# Table of formation energy, density and Fermi velocity for crystals that contain titanium

We calculate the formation energy, density and Fermi velocity of 9 crystals that contain titanium with r2SCAN+rVV10, using VASP, and collect the results in the table below.

```
crystal,formation energy (eV/atom),density (g/cm³),mean Fermi velocity (×10⁵ m/s)
TiNbRu2 (Heusler),-0.5056,9.4,3.452
Ti3Au (Cu3Au type),-0.2682,8.6,1.953
TiWGe (R3m),0.1810,10.6,3.279
TiMo2 (I4/mmm),-0.1522,8.5,4.896
TiTaAl2 (Pmmm),-0.3739,7.2,4.662
TiAs (rock salt),-0.9822,5.9,4.561
TiW3 (P2/m),-0.0467,15.9,4.229
TiCo (CsCl type),-0.4279,6.7,4.126
TiW2 (I4/mmm),-0.0321,14.5,4.368
```

In general, a higher density goes with a higher formation energy in this table. The tendency breaks for TiNbRu2 and TiMo2. With 9.4 g/cm³ against 8.5 g/cm³, the density of TiNbRu2 is higher, yet its formation energy (-0.5056 eV/atom) is lower than that of TiMo2 (-0.1522 eV/atom).